## Elastic constant C11 and elastic constant C44 for a set of crystals that contain tin

For each of 7 crystals that contain tin, elastic constant C11 and elastic constant C44 are given. These were obtained with PW91, run in VASP.

```
crystal                C11 (GPa)  C44 (GPa)
SiSn5 (P-3m1)                 71      20.51
GeSn (zinc blende)            74      36.06
SnPbTe2 (P4/mmm)              74      15.36
Si6GeSn (R3m)                151      47.31
TiNiSn (half-Heusler)        218      63.92
SrSn2PbO6 (Fm-3m)            280      79.73
SrCaSn2O6 (Fm-3m)            292      76.46
```

A higher elastic constant C11 mostly goes with a higher elastic constant C44 here. Compare SnPbTe2 (elastic constant C11 74 GPa, elastic constant C44 15.36 GPa) with SiSn5 (elastic constant C11 71 GPa, elastic constant C44 20.51 GPa). SnPbTe2 has the higher elastic constant C11, yet the lower elastic constant C44. SrSn2PbO6 has the highest elastic constant C44 in the table, at 79.73 GPa. SnPbTe2 has the lowest, at 15.36 GPa.